Screening results: maximum shift of a host atom and gap between filled and empty levels for point defects in crystals that contain sulfur

Here are 9 point defects in crystals that contain sulfur with their maximum shift of a host atom and gap between filled and empty levels. Every value was computed with r2SCAN, and the runs were done in the unnamed code.

| crystal | crystal structure | defect | max. shift of a host atom (Å) | gap between filled and empty levels (eV) |
|---|---|---|---|---|
| PdSnS | Pca2_1 | Sn interstitial, cell of 25 atoms | 1.216 | 0.00 |
| Ga3In2P3S3 | Pmm2 | P vacancy (next to 4 Ga), cell of 32 atoms | 0.551 | 0.00 |
| ZrHf2Te2S4 | – | Zr-on-Hf antisite, sheet, cell of 36 atoms | 0.025 | 0.85 |
| Cd2SeS | P-4m2 | Se vacancy, cell of 31 atoms | 0.463 | 1.80 |
| Bi2SO2 | I4/mmm | S vacancy, cell of 24 atoms | 0.069 | 0.00 |
| MgCdSeS | P3m1 | Cd vacancy, cell of 35 atoms | 0.260 | 0.00 |
| CaSO4 | Cmcm | Ca vacancy, cell of 47 atoms | 0.155 | 0.00 |
| Zn4TeSe2S | I-42m | Ar interstitial, cell of 33 atoms | 1.235 | 1.34 |
| BeCd3Se2S2 | Cmm2 | Cd-on-Be antisite, cell of 32 atoms | 0.375 | 1.69 |

Sorting by gap between filled and empty levels leaves the maximum shift of a host atom without a clear pattern. The Ar interstitial in Zn4TeSe2S stands out with the largest maximum shift of a host atom in the table (1.235 Å), and the Zr-on-Hf antisite in ZrHf2Te2S4 has the smallest maximum shift of a host atom (0.025 Å).